## Computed elastic constant C33, estimated Vickers hardness and maximum zone-centre phonon frequency without LO shift for crystals of space group I-4m2

In MACE, with MACE-MPA-0, the elastic constant C33, estimated Vickers hardness and maximum zone-centre phonon frequency without LO shift were calculated for 7 crystals of space group I-4m2, and the table reports the results.

| crystal | C33 (GPa) | estimated Vickers hardness (GPa) | max. phonon at Γ, no LO shift (cm⁻¹) |
|---|---|---|---|
| In5Sb2As3 | 58.57 | 3 | 202.9 |
| In5As4P | 72.57 | 3 | 296.4 |
| In5As2P3 | 84.12 | 4 | 313.4 |
| Al3SbAs2 | 94.58 | 4 | 325.7 |
| Al5As4P | 114.47 | 6 | 403.7 |
| Si3GeC2 | 226.04 | 10 | 684.7 |
| Si4SnC5 | 306.93 | 19 | 814.8 |

Of all entries, Si4SnC5 shows the highest maximum zone-centre phonon frequency without LO shift and In5Sb2As3 the lowest, with 814.8 cm⁻¹ and 202.9 cm⁻¹ respectively. The order by maximum zone-centre phonon frequency without LO shift and the order by elastic constant C33 are identical, without exception. The 3 crystals that contain indium have a mean maximum zone-centre phonon frequency without LO shift of 270.9 cm⁻¹, the others one of 557.2 cm⁻¹.